# Crystals of space group F-43m that contain palladium compared by elastic constant C11, linear thermal expansion coefficient at 300 K and density

The following table collects calculated elastic constant C11, linear thermal expansion coefficient at 300 K and density for 8 crystals of space group F-43m that contain palladium. We obtain them with PET-OMAD-S in UPET 0.3.1.

| crystal | C11 (GPa) | linear thermal expansion at 300 K (×10⁻⁶/K) | density (g/cm³) |
|---|---|---|---|
| MgCuPdSn | 114.56 | 23.34 | 8.111 |
| Li2PdSb | 81.18 | 19.48 | 6.444 |
| LiMgPdSn | 95.00 | 18.27 | 6.420 |
| LiMgCdPd | 83.05 | 19.09 | 6.304 |
| Li2InPd | 73.52 | 18.88 | 6.208 |
| Li2GaPd | 87.63 | 19.20 | 5.809 |
| Be5Pd | 311.76 | 11.92 | 4.767 |
| Li2AlPd | 91.57 | 17.96 | 4.452 |

The linear thermal expansion coefficient at 300 K ranges from 11.92 ×10⁻⁶/K for Be5Pd to 23.34 ×10⁻⁶/K for MgCuPdSn. When we move to crystals whose density is higher, the linear thermal expansion coefficient at 300 K mostly becomes larger too.

The tendency does not hold for LiMgPdSn and Li2GaPd. Although LiMgPdSn has a higher density (6.420 g/cm³ against 5.809 g/cm³), its linear thermal expansion coefficient at 300 K is smaller than that of Li2GaPd (18.27 ×10⁻⁶/K against 19.20 ×10⁻⁶/K). The series Li2AlPd 17.96 ×10⁻⁶/K, Li2GaPd 19.20 ×10⁻⁶/K, Li2InPd 18.88 ×10⁻⁶/K replaces one element by heavier members of its group, and the linear thermal expansion coefficient at 300 K follows no single direction. The 3 crystals that contain magnesium have a mean linear thermal expansion coefficient at 300 K of 20.23 ×10⁻⁶/K, the others a mean of 17.49 ×10⁻⁶/K.